Calculated values of volumes per atom for crystals that contain arsenic

Calculations with PET-OMAD-S, performed in UPET 0.3.1, yield the volumes per atom of the 11 crystals that contain arsenic listed below. The mean atomic mass is determined by the formula alone and requires no calculation.

```
crystal            mean atomic mass (u)  volume per atom (Å³)
In4SbAs3 (I-42m)                    101                 29.74
Ag3As (P6_3cm)                      100                 17.70
Ta2Nb2AsP3 (C2)                      89                 15.93
Al2Ga2SbAs3 (Pm)                     67                 24.18
AlGa3SbAs2P (Pm)                     67                 23.42
Ga2InAsP2 (I-4m2)                    65                 22.67
ScCuAs2 (P4/nmm)                     65                 16.36
Al2Ga3As5 (Imm2)                     64                 22.82
Ga4AsP3 (I-42m)                      56                 20.71
Al5B2Sb2As5 (R3m)                    55                 21.44
Al4As3P (Amm2)                       45                 22.25
```

The mean atomic mass gives no reliable indication of the volume per atom in this set. A mean volume per atom of 24.70 Å³ is found for the 4 crystals that contain antimony, and one of 19.78 Å³ for the rest. For In4SbAs3 and Ag3As, nearly equal values of mean atomic mass (101 u, 100 u) are accompanied by clearly different values of volume per atom (29.74 Å³, 17.70 Å³). Of all crystals listed, In4SbAs3 has the largest volume per atom (29.74 Å³) and Ta2Nb2AsP3 the smallest (15.93 Å³). Calculations of this kind do not establish whether all of these crystals can be made. Some of them exist only on paper.